This table gives change in volume per atom, distance to the site's neighbours and substitution energy for 9 silver-doped crystals that contain silicon. Calculations done in the unnamed code at the PBEsol level.

```
crystal   crystal structure                      defect  change in volume (%)  mean distance to neighbours (Å)  substitution energy (eV)
TiSi2O6                  C2  Ag-doped, cell of 36 atoms                  −1.3                            1.959                     12.51
In2Si2O7               C2/m  Ag-doped, cell of 33 atoms                   0.0                            2.190                      5.46
LaIrSi3                I4mm  Ag-doped, cell of 25 atoms                   1.1                            2.508                      2.53
Ni3PtSi4                 Pm  Ag-doped, cell of 32 atoms                   2.3                            2.582                      2.49
CoPtSi2              Pmn2_1  Ag-doped, cell of 32 atoms                   0.4                            2.595                      2.47
RuSi              CsCl type  Ag-doped, cell of 32 atoms                   1.5                            2.596                      3.71
NiPdSi2              Pmn2_1  Ag-doped, cell of 32 atoms                   0.8                            2.611                      2.16
Pt2Si                I4/mmm  Ag-doped, cell of 24 atoms                   0.9                            2.719                      1.65
Ta2Si                I4/mcm  Ag-doped, cell of 24 atoms                   0.0                            3.015                      2.05
```

For substitution energy, Ag-doped TiSi2O6 is at the top with 12.51 eV and Ag-doped Pt2Si at the bottom with 1.65 eV. As substitution energy goes up, distance to the site's neighbours mostly goes down. A few rows do not fit. Ag-doped RuSi and Ag-doped Ni3PtSi4 go against this. Substitution energy: 3.71 eV for Ag-doped RuSi, 2.49 eV for Ag-doped Ni3PtSi4. Distance to the site's neighbours: 2.596 Å for Ag-doped RuSi, 2.582 Å for Ag-doped Ni3PtSi4. So Ag-doped RuSi has the higher substitution energy but the larger distance to the site's neighbours.